Results for crystals that contain germanium: density, mean nearest-neighbour distance and formation energy

The density, mean nearest-neighbour distance and formation energy of 11 crystals that contain germanium are listed below. They were computed with GPAW, using PBEsol. The mean atomic mass follows directly from the formula. No calculation is needed for it.

```
crystal                 mean atomic mass (u)  density (g/cm³)  mean nearest-neighbour distance (Å)  formation energy (eV/atom)
SiGeO4 (I-4m2)                            27            4.710                                1.802                       -2.15
Si5Ge2C3 (P3m1)                           32            3.940                                2.091                        0.12
Si5Ge2C3 (C2)                             32            3.844                                2.011                        0.13
Nb2Si2Ge3C (Amm2)                         59            5.316                                2.183                        0.47
Mn3Ge (P6_3/mmc)                          59            8.517                                2.485                       -0.08
Si4GePb (Imm2)                            65            4.669                                2.437                        0.21
CoNi2RuGe4 (Pm)                           71            8.787                                2.358                       -0.34
GaGe (I-4m2)                              71            6.469                                2.651                        0.09
WMoSi3Ge (Pm)                             73            8.795                                2.595                       -0.42
Cs2GeSnBr2Cl4 (I4/mmm)                    76            3.910                                2.882                       -1.41
Au2GePbSe4 (I-4)                         124            7.433                                2.526                       -0.08
```

- The mean nearest-neighbour distance and the mean atomic mass tend to rise together. Where the mean nearest-neighbour distance is larger, the mean atomic mass is mostly higher too.
- The tendency fails for Mn3Ge and CoNi2RuGe4. Of the two, Mn3Ge has the larger mean nearest-neighbour distance, with 2.485 Å against 2.358 Å. But the mean atomic mass of Mn3Ge is lower: 59 u against 71 u.
- Likewise, GaGe has a larger mean nearest-neighbour distance than Au2GePbSe4 (2.651 Å and 2.526 Å). Its mean atomic mass does not follow. It is lower, with 71 u for GaGe and 124 u for Au2GePbSe4.
- Compare Mn3Ge with Au2GePbSe4. Their values of mean nearest-neighbour distance are close, at 2.485 Å and 2.526 Å. Their values of mean atomic mass are not: 59 u and 124 u.
- At the top of the range in mean nearest-neighbour distance stands Cs2GeSnBr2Cl4, with 2.882 Å. At the bottom stands SiGeO4, with 1.802 Å.